Calculated density, shear modulus, minimum optical phonon frequency and lattice parameter b for crystals of space group F222

Let us work through a set of 11 crystals of space group F222. Their density, shear modulus, minimum optical phonon frequency and lattice parameter b were calculated with UPET 0.3.1 at the PET-OMAD-S level and are listed below.

```
crystal,density (g/cm³),shear modulus (GPa),min. optical phonon at Γ (cm⁻¹),b (Å)
TiNbSi4,5.0,112,177.8,8.2591
TaNbSi4,7.4,121,157.8,8.3185
ZrTaSi4,7.0,106,147.0,8.4043
HfNbSi4,7.0,106,142.4,8.4001
ZrHfSi4,6.6,81,127.9,8.5282
TiVGe4,7.3,92,102.3,8.4078
ScNbGe4,7.1,76,92.2,8.6907
Sc2Ta2GaAs,9.4,81,73.0,8.8260
ScNbSn4,8.0,49,49.9,9.4049
ScTaCd2As2,9.0,37,47.3,8.9377
Sr10Si3Ge3,3.9,16,16.6,11.3393
```

Comparing the columns, crystals with a larger lattice parameter b mostly have a lower shear modulus. Compare TaNbSi4 and TiNbSi4. TaNbSi4 has the larger lattice parameter b, 8.3185 Å against 8.2591 Å. But its shear modulus, 121 GPa, is higher than the 112 GPa of TiNbSi4.